**Point defects in crystals that contain silicon: computed distance to the site's neighbours, gap between filled and empty levels, maximum atomic spin moment and change in volume per atom**

Here are 7 point defects in crystals that contain silicon. For each one we give the distance to the site's neighbours, gap between filled and empty levels, maximum atomic spin moment and change in volume per atom, calculated with PBEsol in the unnamed code.

\begin{tabular}{lrrrrrr}
\hline
crystal & crystal structure & defect & mean distance to neighbours (Å) & gap between filled and empty levels (eV) & max. spin moment of an atom (μB) & change in volume (\%) \\
\hline
CdSiAs2 & I-42d & Ge-doped, cell of 32 atoms & 2.4946 & 0.00 & 0.15 & 0.2 \\
ZrSiO4 & I4\_1/amd & Cr-doped, cell of 48 atoms & 1.7362 & 1.03 & 1.47 & 1.0 \\
Si2Ge3SnN8 & R3m & Al-doped, cell of 28 atoms & 2.0113 & 0.00 & 0.07 & 1.1 \\
Si2N2O & Cmc2\_1 & Co-doped, cell of 40 atoms & 1.8321 & 0.26 & 2.79 & 1.5 \\
TiSi2O6 & C2 & Er-doped, cell of 36 atoms & 2.0404 & 0.43 & 3.06 & 3.0 \\
ThHfSi2O8 & I-4m2 & P-doped, cell of 36 atoms & 2.1130 & 0.64 & 0.26 & 3.3 \\
Si5GeN8 & I-4 & 10\% In & 2.0862 & 0.00 & 0.08 & 4.4 \\
\hline
\end{tabular}

Crystals with a larger maximum atomic spin moment tend to have a larger gap between filled and empty levels as well. Co-doped Si2N2O and P-doped ThHfSi2O8 break the pattern. Co-doped Si2N2O has the larger maximum atomic spin moment, at 2.79 μB against 0.26 μB. Its gap between filled and empty levels, 0.26 eV, is smaller than the 0.64 eV of P-doped ThHfSi2O8. Among the crystals that contain oxygen, 4 in all, the mean maximum atomic spin moment is 1.90 μB. Among the others it is 0.10 μB. Of all crystals here, Er-doped TiSi2O6 has the largest maximum atomic spin moment: 3.06 μB. Al-doped Si2Ge3SnN8 has the smallest maximum atomic spin moment: 0.07 μB.